Mean nearest-neighbour distance, density and formation energy of crystals that contain nickel

This table gives mean nearest-neighbour distance, density and formation energy for 11 crystals that contain nickel. Calculations done in MACE at the MACE-MPA-0 level.

| crystal | structure | mean nearest-neighbour distance (Å) | density (g/cm³) | formation energy (eV/atom) |
|---|---|---|---|---|
| ZrNiSi4 | P2/c | 2.302 | 4.734 | -0.30 |
| Co3NiSi4 | P2_1 | 2.324 | 6.669 | -0.58 |
| NiIrSi4 | R-3m | 2.370 | 6.908 | -0.42 |
| NiH | rock salt | 1.863 | 7.666 | -0.09 |
| PrNi2Sb2 | I4/mmm | 2.689 | 8.081 | -0.61 |
| GaNi2 | P6/mmm | 2.404 | 8.629 | -0.14 |
| GdCo3Ni2 | Cmmm | 2.465 | 9.013 | -0.15 |
| NiPtSi2 | P4mm | 2.378 | 9.791 | -0.49 |
| NiPtSiGe | Pmn2_1 | 2.400 | 10.062 | -0.48 |
| ZnNiPd2 | P4/mmm | 2.623 | 10.077 | -0.25 |
| FeNiPdPt | P4/mmm | 2.623 | 12.534 | -0.11 |

For mean nearest-neighbour distance, PrNi2Sb2 is at the top with 2.689 Å and NiH at the bottom with 1.863 Å. Density and mean nearest-neighbour distance tend to rise together here. There are exceptions. Not all pairs follow. For NiPtSiGe, density is 10.062 g/cm³ and mean nearest-neighbour distance is 2.400 Å. For PrNi2Sb2, density is 8.081 g/cm³ and mean nearest-neighbour distance is 2.689 Å. So the higher density comes with the smaller mean nearest-neighbour distance here.